The maximum shift of a host atom and defect formation energy of 10 point defects in crystals that contain indium were computed at the SevenNet-l3i5+D3(BJ) level with SevenNet. The table below collects the results.

| crystal | crystal structure | defect | max. shift of a host atom (Å) | defect formation energy (eV) |
|---|---|---|---|---|
| In4PN3 | P-43m | In interstitial, cell of 33 atoms | 2.135 | 2.41 |
| GaInSe2 | P-3m1 | Ga vacancy, cell of 31 atoms | 1.314 | 1.48 |
| AlIn2N3 | P3m1 | F interstitial, cell of 37 atoms | 1.183 | −2.21 |
| ScAlIn2O6 | Cm | In interstitial, cell of 31 atoms | 0.953 | 2.32 |
| AlIn5N6 | P3m1 | N interstitial, cell of 37 atoms | 0.719 | 1.23 |
| InAlN2 | I-42d | Al-on-In antisite, cell of 32 atoms | 0.195 | −2.45 |
| AlIn4Sb2P3 | R3m | Al-on-In antisite (site 2 of 4), cell of 30 atoms | 0.187 | −0.50 |
| GaInCu2O4 | Pmma | In vacancy, cell of 31 atoms | 0.087 | 5.63 |
| GaIn3Te2Se2 | P3m1 | Se-on-Te antisite (next to 3 In), cell of 32 atoms | 0.058 | −0.53 |
| ScInO3 | P6_3/mmc | O vacancy (3-fold site), cell of 29 atoms | 0.051 | 6.50 |

The largest maximum shift of a host atom was found for the In interstitial in In4PN3, at 2.135 Å. The smallest maximum shift of a host atom belonged to the O vacancy in ScInO3, at 0.051 Å. No clear relation between defect formation energy and maximum shift of a host atom was seen in this table. The 4 crystals that contain nitrogen had a mean maximum shift of a host atom of 1.058 Å, the others one of 0.442 Å.

Defect energies were given for neutral defects, with atoms exchanged with the pure elements.